Films that contain zinc: minimum direct gap, electron affinity, surface energy and mean nearest-neighbour distance

The table below lists minimum direct gap, electron affinity, surface energy and mean nearest-neighbour distance for 6 films that contain zinc, calculated with PBE+D3(BJ) in SIESTA.

```
crystal,crystal structure,film,minimum direct gap (eV),electron affinity (eV),surface energy (J/m²),mean nearest-neighbour distance (Å)
ZnHgSeS(11-20),P3m1,8.3 Å,1.62,4.331,0.432,2.4183
ZnCdO2(11-20),R3m,5.0 Å,1.20,4.279,1.142,1.9776
CdZnS2(11-20),R3m,8.0 Å,2.20,3.942,0.594,2.3725
ZnSe(10-10),wurtzite,13.8 Å,1.82,3.896,0.564,2.4441
ZnCdTe2(11-20),R3m,4.5 Å,2.36,2.957,0.396,2.6669
MgZnO2(10-10),R-3m,4.3 Å,0.87,2.740,2.612,1.9200
```

Minimum direct gap and mean nearest-neighbour distance tend to rise together: where minimum direct gap is larger, mean nearest-neighbour distance is usually larger. CdZnS2(11-20) and ZnHgSeS(11-20) run against this tendency. CdZnS2(11-20) has the larger minimum direct gap, 2.20 eV against 1.62 eV, yet its mean nearest-neighbour distance is smaller: 2.3725 Å against 2.4183 Å. The 3 entries that contain cadmium have an average minimum direct gap of 1.92 eV, compared with 1.44 eV for all other entries. Values of minimum direct gap range from 0.87 eV for MgZnO2(10-10) to 2.36 eV for ZnCdTe2(11-20).